# Calculated band gap and formation energy of crystals that contain cadmium

For this part of the work we calculated the band gap and formation energy of 9 crystals that contain cadmium, using PBEsol as implemented in GPAW 26.7.0, and the results are collected in the table below.

| crystal | structure | band gap (eV) | formation energy (eV/atom) |
|---|---|---|---|
| Mg2CdO3 | P6_3mc | 1.052 | -2.069 |
| SrHfCd4Sb4 | P2/m | 0.000 | -0.214 |
| Cd3Se2S | I4/mmm | 0.000 | -0.489 |
| Cd3Te2S | Imm2 | 0.480 | -0.448 |
| SrCaCd4Bi4 | P2/m | 0.000 | -0.353 |
| Cd3BiP | Cmme | 0.000 | 0.141 |
| InCd2SbO2 | I4/mmm | 0.000 | -0.590 |
| CdHgSeS | Pmm2 | 0.000 | -0.407 |
| Cs2CdSe2O6 | R-3m | 3.755 | -1.315 |

Looking across the table, the formation energy and the band gap mostly move in opposite directions, so that a higher formation energy usually comes with a smaller band gap. The comparison between Cd3Te2S and InCd2SbO2 runs the other way. Although the formation energy of Cd3Te2S is higher, at -0.448 eV/atom against -0.590 eV/atom, its band gap is larger, at 0.480 eV against 0.000 eV. The formation energy ranges from -2.069 eV/atom for Mg2CdO3 up to 0.141 eV/atom for Cd3BiP.